# Films with (100) faces: work function and mean nearest-neighbour distance

The table below gives the work function and mean nearest-neighbour distance of 13 films with (100) faces, as calculated with r2SCAN in the unnamed code.

```
crystal	crystal structure	film	work function (eV)	mean nearest-neighbour distance (Å)
Ta6Nb(100)	C2/m	10.3 Å	4.127	2.764
Nb8Sn(100)	I4/mmm	9.8 Å	3.818	2.735
LaMg2Zn2(100)	–	9 Å, La at the surface	3.325	2.733
LaYMg4Zn4(100)	–	9 Å, Y at the surface	3.554	2.716
LaMg4ScZn4(100)	–	9 Å, Sc at the surface	3.608	2.692
BaPtSi3(100)	I4mm	11.0 Å	3.539	2.620
ThAu2Si2(100)	I4/mmm	6.5 Å	4.408	2.597
YPd2Ge2(100)	I4/mmm	6.3 Å	4.258	2.579
ThOsSi3(100)	I4mm	6.3 Å	4.138	2.500
Ni2PtRu3(100)	Pmma	3.7 Å	5.079	2.440
Ca2CuCl2O2(100)	I4/mmm	7.6 Å	5.095	2.277
Hf2TiN3(100)	P2_1/m	5.4 Å	3.894	2.010
RuB2(100)	Pmmn	14.3 Å	5.024	1.906
```

The mean nearest-neighbour distance generally decreases as the work function increases. Where the work function is larger, the mean nearest-neighbour distance is for the most part smaller. Compare Ta6Nb(100) and BaPtSi3(100): the work function is larger for Ta6Nb(100) (4.127 eV against 3.539 eV), whereas the mean nearest-neighbour distance of Ta6Nb(100) is larger (2.764 Å against 2.620 Å). This does not follow the tendency. ThAu2Si2(100) and Hf2TiN3(100) also run counter to the general trend: with 4.408 eV against 3.894 eV, ThAu2Si2(100) has the larger work function, while its mean nearest-neighbour distance (2.597 Å) is larger than that of Hf2TiN3(100) (2.010 Å). The largest work function in the table belongs to Ca2CuCl2O2(100) (5.095 eV). The smallest is that of LaMg2Zn2(100) (3.325 eV).